**Maximum shift of a host atom and defect formation energy of hydrogen interstitials in crystals that contain oxygen**

Listed here are 9 hydrogen interstitials in crystals that contain oxygen with their maximum shift of a host atom and defect formation energy, calculated with SevenNet-l3i5+D3(BJ) in SevenNet 0.13.0.

| crystal | crystal structure | defect | max. shift of a host atom (Å) | defect formation energy (eV) |
|---|---|---|---|---|
| Al2O3 | R-3c | H interstitial, cell of 41 atoms | 0.05 | 3.31 |
| K2TaNbO6 | P4/mmm | H interstitial, cell of 31 atoms | 0.14 | 0.61 |
| ZrHfPb2O6 | R3m | H interstitial, cell of 31 atoms | 0.16 | 2.07 |
| Rh2O3 | R-3c | H interstitial, cell of 41 atoms | 0.17 | 0.34 |
| GeSnO4 | P2/c | H interstitial, cell of 25 atoms | 0.19 | 0.85 |
| LaSc2GaO6 | R3 | H interstitial, cell of 41 atoms | 0.22 | 1.02 |
| SiSn3O8 | Cmmm | H interstitial, cell of 25 atoms | 0.28 | 0.78 |
| Y2O3 | Ia-3 | H interstitial, cell of 41 atoms | 0.29 | 1.13 |
| Mg3ZnO4 | Pm-3m | H interstitial, cell of 33 atoms | 0.33 | 2.86 |

The largest maximum shift of a host atom in the table is that of the H interstitial in Mg3ZnO4, 0.33 Å. The smallest is that of the H interstitial in Al2O3, 0.05 Å. The defect formation energy shows no clear trend with the maximum shift of a host atom.